Crystals of space group P-1: mean nearest-neighbour distance and band gap

We look at the mean nearest-neighbour distance and band gap of 12 crystals of space group P-1. The numbers are calculated, not measured. The method is PBEsol, and the program is GPAW. Mean atomic mass needs no calculation of the crystal. The formula fixes it.

| crystal | mean nearest-neighbour distance (Å) | band gap (eV) | mean atomic mass (u) |
|---|---|---|---|
| V2O5 | 1.6683 | 1.820 | 26 |
| CaC2 | 1.6892 | 1.189 | 21 |
| SrCaMg2O8 | 1.7218 | 3.031 | 25 |
| BaCdAs2O7 | 1.8407 | 2.598 | 47 |
| Na4TiO4 | 2.0518 | 3.366 | 23 |
| PbBiP12 | 2.3526 | 0.000 | 56 |
| RhSb2Se8 | 2.5318 | 0.000 | 89 |
| KMoS2 | 2.5422 | 0.874 | 50 |
| Hf4ZnAl2Ga4Ag | 2.7285 | 0.000 | 102 |
| Hf4ZnAlGa5Ag | 2.7305 | 0.000 | 105 |
| ZrHfPb4 | 3.0611 | 0.000 | 183 |
| Pb8Te6SeS | 3.0908 | 0.471 | 158 |

Of all crystals in the table, Pb8Te6SeS has the largest mean nearest-neighbour distance, at 3.0908 Å. The smallest mean nearest-neighbour distance belongs to V2O5, at 1.6683 Å. Crystals with a higher mean atomic mass mostly have a larger mean nearest-neighbour distance as well. This is a tendency, not a strict rule. Compare V2O5 with Na4TiO4. The mean atomic mass of V2O5 is higher, 26 u against 23 u. But the mean nearest-neighbour distance of V2O5 is smaller, 1.6683 Å against 2.0518 Å.